## Worked example: transverse speed of sound and elastic constant C12 of crystals that contain aluminium

We begin with a table of 14 crystals that contain aluminium, giving the transverse speed of sound and elastic constant C12 of each as calculated with r2SCAN in the unnamed program.

```json
[
  {"crystal": "YAlN2 (P4/mmm)", "transverse speed of sound (km/s)": 5.380, "C12 (GPa)": 67.9},
  {"crystal": "Ti2AlB (P6_3/mmc)", "transverse speed of sound (km/s)": 4.696, "C12 (GPa)": 76.4},
  {"crystal": "Al2GeC (P6_3/mmc)", "transverse speed of sound (km/s)": 4.129, "C12 (GPa)": 95.5},
  {"crystal": "Al3CoAg (P3m1)", "transverse speed of sound (km/s)": 3.774, "C12 (GPa)": 80.7},
  {"crystal": "TiAl (NiAs type)", "transverse speed of sound (km/s)": 3.769, "C12 (GPa)": 92.7},
  {"crystal": "Al3CuP2Se2 (P-4m2)", "transverse speed of sound (km/s)": 3.310, "C12 (GPa)": 36.3},
  {"crystal": "AlGaIn4N6 (P3m1)", "transverse speed of sound (km/s)": 3.237, "C12 (GPa)": 109.8},
  {"crystal": "AlRu2Mo (Heusler)", "transverse speed of sound (km/s)": 3.191, "C12 (GPa)": 214.7},
  {"crystal": "TaAlCoNi (P4mm)", "transverse speed of sound (km/s)": 3.071, "C12 (GPa)": 155.8},
  {"crystal": "TiAlCu2 (P4mm)", "transverse speed of sound (km/s)": 2.831, "C12 (GPa)": 121.5},
  {"crystal": "AlCu2Pt (P-3m1)", "transverse speed of sound (km/s)": 2.513, "C12 (GPa)": 131.1},
  {"crystal": "Al3Ag (I4/mmm)", "transverse speed of sound (km/s)": 2.507, "C12 (GPa)": 63.0},
  {"crystal": "Al2HgTe4 (P-42m)", "transverse speed of sound (km/s)": 1.769, "C12 (GPa)": 34.7},
  {"crystal": "Ca2AlAgTe4 (I-42m)", "transverse speed of sound (km/s)": 1.006, "C12 (GPa)": 30.2}
]
```

No crystal in the table exceeds the elastic constant C12 of AlRu2Mo, which is 214.7 GPa, and none falls below that of Ca2AlAgTe4, which is 30.2 GPa. In this table there is no clear relation between the elastic constant C12 and the transverse speed of sound. The 3 crystals that contain silver have a mean elastic constant C12 of 58.0 GPa, while the others average 103.3 GPa.